# Degree of spin polarisation near the Fermi level and Fermi velocity of crystals of the Cu3Au type

Using SIESTA 5.4.2 with LDA, we computed the degree of spin polarisation near the Fermi level and Fermi velocity of 8 crystals of the Cu3Au type. The table summarizes the results. Prior to these calculations, each structure was relaxed using PBEsol.

```
crystal	degree of spin polarisation (%)	mean Fermi velocity (×10⁵ m/s)
VPd3	91	2.28
VPt3	74	2.68
FeNi3	58	2.85
TiAg3	53	2.40
CrRh3	39	4.93
FePt3	39	3.04
Fe3W	33	2.85
MnNi3	17	2.06
```

Here the Fermi velocity does not follow the degree of spin polarisation near the Fermi level in any obvious way. The highest Fermi velocity in the table belongs to CrRh3 (4.93 ×10⁵ m/s), the lowest to MnNi3 (2.06 ×10⁵ m/s).